Calculated mean nearest-neighbour distance, density and band gap for crystals of space group Cm that contain oxygen

Using Quantum ESPRESSO and PBE, I worked out the mean nearest-neighbour distance, density and band gap of 10 crystals of space group Cm that contain oxygen. The results are gathered in the table. The mean atomic mass is not a result of the calculations. I read it off the formula.

| crystal | mean nearest-neighbour distance (Å) | mean atomic mass (u) | density (g/cm³) | band gap (eV) |
|---|---|---|---|---|
| Mg2CuGeO4 | 2.03 | 31.10 | 4.832 | 0.000 |
| MnCoSO | 2.01 | 40.48 | 4.889 | 0.000 |
| MgCd2Co3O6 | 2.00 | 43.49 | 5.404 | 0.000 |
| MgCuO2 | 1.97 | 29.96 | 4.127 | 0.000 |
| Zn3GeO4 | 1.95 | 41.60 | 5.136 | 0.000 |
| ZrTi3O8 | 1.89 | 30.23 | 3.903 | 2.901 |
| TaNbO5 | 1.89 | 50.55 | 5.904 | 2.202 |
| MnSiCO | 1.86 | 27.76 | 4.077 | 1.194 |
| Be5CdO6 | 1.68 | 21.12 | 4.168 | 2.547 |
| Na2LiC3N3O3 | 1.49 | 14.91 | 1.758 | 4.540 |

Crystals with a larger mean nearest-neighbour distance mostly turn out to have a smaller band gap. ZrTi3O8 and MnSiCO break the pattern. With 1.89 Å, ZrTi3O8 has the larger mean nearest-neighbour distance (against 1.86 Å for MnSiCO), while its band gap of 2.901 eV is larger than the 1.194 eV of MnSiCO.

As is usual for PBE, the calculated band gaps are expected to be smaller than measured ones.